**Density, formation energy and mean nearest-neighbour distance computed for crystals that contain titanium**

Values of density, formation energy and mean nearest-neighbour distance for 13 crystals that contain titanium follow. They were calculated with AM05 in SIESTA. The mean atomic mass column comes from the formula alone.

| crystal | structure | mean atomic mass (u) | density (g/cm³) | formation energy (eV/atom) | mean nearest-neighbour distance (Å) |
|---|---|---|---|---|---|
| Y2Zr3Hf2Ti | Fmm2 | 107.0 | 7.64 | 0.1219 | 3.08 |
| TiTa2Co9 | Cmmm | 78.3 | 11.53 | -0.2922 | 2.50 |
| Ti4Al7Co | Imm2 | 36.6 | 4.06 | -0.4122 | 2.70 |
| TiCoNiSi6 | P3m1 | 37.1 | 4.44 | -0.4687 | 2.32 |
| ZrHfTiSiSe8 | I-4 | 81.5 | 6.12 | -0.8974 | 2.46 |
| Ti2MoN3 | Immm | 39.0 | 6.81 | -1.5636 | 2.09 |
| SrTiN2 | P4/nmm | 40.9 | 4.73 | -1.6579 | 2.07 |
| TiInBi2O6 | Amm2 | 67.7 | 7.71 | -1.6641 | 2.00 |
| Hf3TiN4 | Pmmm | 79.9 | 12.10 | -2.0245 | 2.20 |
| ZrTiWMoO8 | Pm | 45.6 | 6.61 | -2.4656 | 1.98 |
| TiTa2NbO8 | C2/m | 52.6 | 7.66 | -2.8274 | 2.01 |
| Sr2TiNbO6 | I4/m | 41.2 | 5.49 | -3.1640 | 2.12 |
| CaTiO3 | P4mm | 27.2 | 3.90 | -3.3083 | 1.98 |

Where the density is higher, the mean atomic mass is mostly higher as well. TiTa2NbO8 is an exception: its density is higher than that of ZrHfTiSiSe8 (7.66 g/cm³ against 6.12 g/cm³), yet its mean atomic mass is lower (52.6 u against 81.5 u).

ZrHfTiSiSe8 has heavier atoms yet is less dense than TiTa2NbO8, because they take up more room: 22.083 Å³ per atom against 11.399 Å³. The tendency fails for TiTa2Co9 and Y2Zr3Hf2Ti too: although the density of TiTa2Co9 (11.53 g/cm³) is higher than that of Y2Zr3Hf2Ti (7.64 g/cm³), its mean atomic mass (78.3 u) is lower than that of Y2Zr3Hf2Ti (107.0 u). Despite heavier atoms, Y2Zr3Hf2Ti is less dense than TiTa2Co9. Each atom of Y2Zr3Hf2Ti takes up 23.260 Å³, each of TiTa2Co9 11.284 Å³, and this explains the difference. Hf3TiN4 has the highest density (12.10 g/cm³), CaTiO3 the lowest density (3.90 g/cm³). The density hardly separates Y2Zr3Hf2Ti (7.64 g/cm³) from TiTa2NbO8 (7.66 g/cm³), while the mean atomic mass does, at 107.0 u and 52.6 u. For the 3 crystals that contain hafnium, the density averages 8.62 g/cm³. The remaining crystals average 6.29 g/cm³.